## Table of mean nearest-neighbour distance and density for crystals that contain tungsten

We ran PBEsol+U calculations in SIESTA 5.4.2 for 7 crystals that contain tungsten and report their mean nearest-neighbour distance and density in the following table. The mean atomic mass is listed for reference and follows from the formula, not from any calculation.

| crystal | structure | mean nearest-neighbour distance (Å) | density (g/cm³) | mean atomic mass (u) |
|---|---|---|---|---|
| Ba2ZnWO6 | Fm-3m | 2.1357 | 7.76 | 62 |
| Ba2NiWO6 | Fm-3m | 2.1298 | 7.83 | 61 |
| WSnO5 | I4mm | 1.8594 | 4.80 | 55 |
| Sr2NiWO6 | I4/m | 2.0690 | 6.98 | 51 |
| ZrWO5 | I4mm | 1.8681 | 4.34 | 51 |
| MgWO4 | Cmcm | 1.8322 | 5.65 | 45 |
| TiWO5 | I4mm | 1.8483 | 4.23 | 45 |

At the top of the range in density sits Ba2NiWO6 with 7.83 g/cm³, and at the bottom TiWO5 with 4.23 g/cm³. The mean nearest-neighbour distance and the density broadly follow each other in this table: where one is larger, the other is mostly higher. An example that does not fit is ZrWO5, whose mean nearest-neighbour distance (1.8681 Å) is larger than that of MgWO4 (1.8322 Å), although its density (4.34 g/cm³) is lower than that of MgWO4 (5.65 g/cm³).